Results for crystals that contain selenium: band gap and effective hole mass

Listed here are band gap and effective hole mass for 18 crystals that contain selenium. They were obtained from calculations with GPAW at the revPBE level. The calculations were performed on structures previously relaxed with PBE.

| crystal | band gap (eV) | hole mass (mₑ) |
|---|---|---|
| Pb6TeSe5 (P3m1) | 0.930 | 0.34 |
| Zn2Cd2SeS3 (P3m1) | 1.202 | 0.35 |
| Zn3CdSe2S2 (P3m1) | 0.814 | 0.36 |
| NaCrSeS (R3m) | 0.993 | 2.64 |
| Zn2Be2SeS3 (P3m1) | 2.125 | 0.42 |
| Cd3Sn3Se5S (P3m1) | 0.623 | 0.90 |
| Mg3Zn2CdSe6 (P3m1) | 1.340 | 0.48 |
| CaY2Se4 (spinel) | 2.245 | 0.73 |
| Mg6TeSe5 (P3m1) | 1.747 | 0.54 |
| Cs2Se3 (Cmc2_1) | 0.839 | 2.78 |
| MgZn3SeS3 (Pm) | 2.048 | 0.43 |
| Mg2Zn2SeS3 (P3m1) | 1.843 | 0.45 |
| Zn6TeSe5 (P3m1) | 0.503 | 0.29 |
| Cs4Te5Se (Cm) | 0.525 | 1.99 |
| CdPbSeS (P3m1) | 1.174 | 0.90 |
| Cs4TeSe5 (Cm) | 0.836 | 2.48 |
| BiSbSe3 (Cc) | 0.744 | 0.69 |
| Cs2TeSe2 (Cmc2_1) | 0.848 | 1.74 |

Within this set, the effective hole mass does not follow the band gap in any evident way. Band gaps calculated with revPBE tend to be smaller than measured band gaps.